# Computed band gaps, crystals of space group Cmcm that contain nitrogen

The table below gives calculated band gaps for 6 crystals of space group Cmcm that contain nitrogen, obtained with LDA as implemented in GPAW. Structures were taken as relaxed with rev-vdW-DF2 prior to the calculations reported here. The column giving mean atomic mass is obtained from each formula and is not an outcome of the calculations.

\begin{tabular}{lrr}
\hline
crystal & mean atomic mass (u) & band gap (eV) \\
\hline
AlGaBN3 & 24.92 & 2.4 \\
AlInBN3 & 32.44 & 1.2 \\
AlGa2N3 & 34.74 & 1.8 \\
YGaBN3 & 35.24 & 0.6 \\
GaInBN3 & 39.56 & 0.7 \\
AlIn2N3 & 49.77 & 0.6 \\
\hline
\end{tabular}

AlGa2N3 and YGaBN3 have nearly the same mean atomic mass (34.74 u and 35.24 u) but clearly different values of band gap (1.8 eV and 0.6 eV). Sorting the table by mean atomic mass shows that the band gap is mostly smaller where the mean atomic mass is higher, though not in every case. One counter-example is AlGa2N3, whose mean atomic mass of 34.74 u is higher than the 32.44 u of AlInBN3. Even so, its band gap is larger, at 1.8 eV compared with 1.2 eV. Splitting the table, the 3 crystals that contain indium average 0.8 eV in band gap, and the remainder 1.6 eV. With LDA, calculated band gaps generally fall below the measured ones.